This entry lists 9 crystals that contain rhenium together with their densities of states at the Fermi level, which I obtained from r2SCAN+rVV10 calculations in VASP 6.6.1. Before these calculations I relaxed the structures with PBE+D3(BJ). Unlike the other columns, the mean atomic mass needs no calculation, since the formula fixes it. Whether all of these crystals can be made is not something these calculations show. Some of them have only been proposed on paper.

```
crystal    structure  DOS at the Fermi level (states/eV per atom)  mean atomic mass (u)
ReTeS            R3m                                          0.9                   115
ReTeSe           R3m                                          0.8                   131
ReSeS            R3m                                          0.7                    99
ReSeS          P-3m1                                          0.6                    99
HfReSe2S2       P3m1                                          0.6                    98
ReWSe2S2        P3m1                                          0.5                    99
ReMoSe2S2       P3m1                                          0.5                    84
ReWSe2S2       P-6m2                                          0.4                    99
ReSnSe2S2       P3m1                                          0.4                    88
```

On the whole, the mean atomic mass is higher where the density of states at the Fermi level is higher. Compare HfReSe2S2 with ReWSe2S2 (P-6m2): the first has the higher density of states at the Fermi level (0.6 states/eV per atom against 0.4 states/eV per atom) and still the lower mean atomic mass (98 u against 99 u).